For 12 crystals of four elements, the net spin moment per atom, formation energy and volume per atom were calculated with PBE. The calculations were run in VASP, and the results are collected in the table below. Unlike the other columns, the mean atomic mass comes from the formula alone.

```json
[
  {"crystal": "YFeNi4O8 (F-43m)", "mean atomic mass (u)": 36.3, "net moment per atom (μB)": 0.071, "formation energy (eV/atom)": -1.311, "volume per atom (Å³)": 10.9},
  {"crystal": "Sc2VCo2Si3 (Cmcm)", "mean atomic mass (u)": 42.9, "net moment per atom (μB)": 0.257, "formation energy (eV/atom)": -0.699, "volume per atom (Å³)": 14.7},
  {"crystal": "Sr2VSbO6 (P4/mmm)", "mean atomic mass (u)": 44.4, "net moment per atom (μB)": 0.190, "formation energy (eV/atom)": -2.311, "volume per atom (Å³)": 12.9},
  {"crystal": "Nb2VWO8 (Pmmm)", "mean atomic mass (u)": 45.7, "net moment per atom (μB)": 0.192, "formation energy (eV/atom)": -2.327, "volume per atom (Å³)": 11.5},
  {"crystal": "Zr3Fe3Si10Ge2 (P2)", "mean atomic mass (u)": 48.2, "net moment per atom (μB)": 0.146, "formation energy (eV/atom)": -0.219, "volume per atom (Å³)": 14.7},
  {"crystal": "HfNbRu2O8 (C2/m)", "mean atomic mass (u)": 50.1, "net moment per atom (μB)": 0.155, "formation energy (eV/atom)": -2.018, "volume per atom (Å³)": 11.6},
  {"crystal": "ZnFe6HgC2 (Fm-3m)", "mean atomic mass (u)": 62.5, "net moment per atom (μB)": 0.841, "formation energy (eV/atom)": 0.108, "volume per atom (Å³)": 11.3},
  {"crystal": "V6Ga16Co6Rh (Fm-3m)", "mean atomic mass (u)": 64.7, "net moment per atom (μB)": 0.048, "formation energy (eV/atom)": -0.201, "volume per atom (Å³)": 13.9},
  {"crystal": "SrCoNiAs2 (I-4m2)", "mean atomic mass (u)": 71.0, "net moment per atom (μB)": 0.242, "formation energy (eV/atom)": -0.618, "volume per atom (Å³)": 18.5},
  {"crystal": "Fe2Cu2SbAs (P4mm)", "mean atomic mass (u)": 72.6, "net moment per atom (μB)": 0.754, "formation energy (eV/atom)": 0.004, "volume per atom (Å³)": 15.1},
  {"crystal": "LaCrSbO (P4/nmm)", "mean atomic mass (u)": 82.2, "net moment per atom (μB)": 0.668, "formation energy (eV/atom)": -1.580, "volume per atom (Å³)": 20.9},
  {"crystal": "Hf9CrMo3As (P6_3/mmc)", "mean atomic mass (u)": 144.4, "net moment per atom (μB)": 0.000, "formation energy (eV/atom)": -0.246, "volume per atom (Å³)": 19.9}
]
```

A larger volume per atom usually goes together with a higher mean atomic mass in this table. The tendency does not hold for Sc2VCo2Si3 and ZnFe6HgC2. Of the two, Sc2VCo2Si3 has the larger volume per atom, at 14.7 Å³ compared with 11.3 Å³. Its mean atomic mass, however, is lower: 42.9 u compared with 62.5 u. The volume per atom ranges from 10.9 Å³ for YFeNi4O8 to 20.9 Å³ for LaCrSbO. The calculations leave open whether all of these crystals can be made. Some exist only on paper.